## Minimum direct gaps of crystals that contain rubidium

The minimum direct gaps given below for 17 crystals that contain rubidium come from calculations with PBE in Quantum ESPRESSO 7.5. The column of mean atomic masses is derived from the formulas, not from the calculations.

| crystal | mean atomic mass (u) | minimum direct gap (eV) |
|---|---|---|
| RbNaGeF6 (P3m1) | 32.8 | 5.71 |
| RbBF4 (P4/mbm) | 28.7 | 5.97 |
| RbBiO2 (R-3m) | 81.6 | 1.65 |
| Rb2KGaF6 (Fm-3m) | 39.4 | 5.91 |
| RbBiSe2 (R-3m) | 113.1 | 1.45 |
| CsRbH2 (R-3m) | 55.1 | 2.55 |
| RbBr (rock salt) | 82.7 | 4.19 |
| RbF (zinc blende) | 52.2 | 4.97 |
| CsRbHfF6 (P3m1) | 56.8 | 7.10 |
| CsRbCl2 (P4/mmm) | 72.3 | 4.91 |
| RbAlO2 (Pna2_1) | 36.1 | 3.76 |
| RbBiS2 (R-3m) | 89.6 | 1.73 |
| Rb2PtS2 (Immm) | 86.0 | 1.79 |
| RbLi3O2 (P-3m1) | 23.0 | 1.96 |
| RbSnIBr2 (P4/mmm) | 98.2 | 0.36 |
| RbNbO3 (cubic perovskite) | 45.3 | 1.97 |
| RbCuTe (P4/nmm) | 92.2 | 0.55 |

Across the table, the minimum direct gap ranges from 0.36 eV for RbSnIBr2 to 7.10 eV for CsRbHfF6. The mean atomic mass tends to run against the minimum direct gap, being lower for most crystals whose minimum direct gap is larger. CsRbHfF6 and RbLi3O2 go against this tendency: with a minimum direct gap of 7.10 eV, CsRbHfF6 exceeds RbLi3O2 (1.96 eV) in this respect, yet its mean atomic mass, 56.8 u, is higher than that of RbLi3O2, 23.0 u. Taken as a group, the 5 crystals that contain fluorine average 5.93 eV in minimum direct gap, against 2.24 eV for all other entries.